# Mean nearest-neighbour distance and band gap of crystals that contain titanium, calculated values

I computed the mean nearest-neighbour distance and band gap for 9 crystals that contain titanium with PBE+U, using Quantum ESPRESSO, and collect the results in the following table. Calculations of this kind do not show whether all of these crystals can be made, and some exist only on paper.

\begin{tabular}{lrrr}
\hline
crystal & structure & mean nearest-neighbour distance (Å) & band gap (eV) \\
\hline
Ba2ZrTiO6 & Fm-3m & 2.202 & 2.47 \\
Ba2HfTiO6 & Fm-3m & 2.201 & 2.69 \\
Sr2HfTiO6 & Fm-3m & 2.161 & 2.82 \\
Ca2TiPbO6 & Fm-3m & 2.147 & 1.87 \\
BaTiO3 & P4mm & 2.120 & 2.08 \\
BaTiO3 & Amm2 & 2.103 & 2.33 \\
HfTiO4 & Cmmm & 2.012 & 2.31 \\
Ti2N2O & Cmc2\_1 & 1.867 & 2.26 \\
HfTiGe2O8 & I-4m2 & 1.817 & 2.91 \\
\hline
\end{tabular}

Among these crystals, the mean nearest-neighbour distance of Ba2ZrTiO6 is largest, at 2.202 Å, while that of HfTiGe2O8 is smallest, at 1.817 Å. The mean nearest-neighbour distance and the band gap do not appear to be related in any clear way here. The mean nearest-neighbour distance is nearly the same for Sr2HfTiO6 and Ca2TiPbO6 (2.161 Å and 2.147 Å), yet their band gaps differ clearly: 2.82 eV and 1.87 eV.